We consider here 8 crystals that contain nickel, whose mean nearest-neighbour distance, density and formation energy were computed with LDA in the unnamed code and are listed in the table that follows.

\begin{tabular}{lrrrr}
\hline
crystal & structure & mean nearest-neighbour distance (Å) & density (g/cm³) & formation energy (eV/atom) \\
\hline
Ni2SiGe & Cm & 2.2704 & 7.5 & -0.49 \\
MnNiS2 & Imma & 2.3310 & 5.7 & -0.41 \\
NiRuSi & half-Heusler & 2.3438 & 7.9 & 0.03 \\
Ni3Sn2Sb2 & C2/m & 2.5314 & 9.0 & -0.24 \\
NiCu7Ag2Ir2 & Pmm2 & 2.5389 & 12.5 & 0.18 \\
LaNiSi & I4\_1md & 2.5414 & 6.5 & -0.73 \\
NiCu7Ag2Pd2 & Pmm2 & 2.5483 & 10.5 & 0.01 \\
NiCu7Ag2Pt2 & Pmm2 & 2.5545 & 12.4 & -0.01 \\
\hline
\end{tabular}

On the whole, crystals with a higher density also have a higher formation energy, though the tendency is not without exceptions. Compare NiCu7Ag2Pt2 with NiRuSi. With 12.4 g/cm³ against 7.9 g/cm³, NiCu7Ag2Pt2 has a higher density, yet its formation energy of -0.01 eV/atom is lower than the 0.03 eV/atom of NiRuSi. A mean density of 11.8 g/cm³ is found for the 3 crystals that contain copper, and one of 7.3 g/cm³ for the remaining crystals.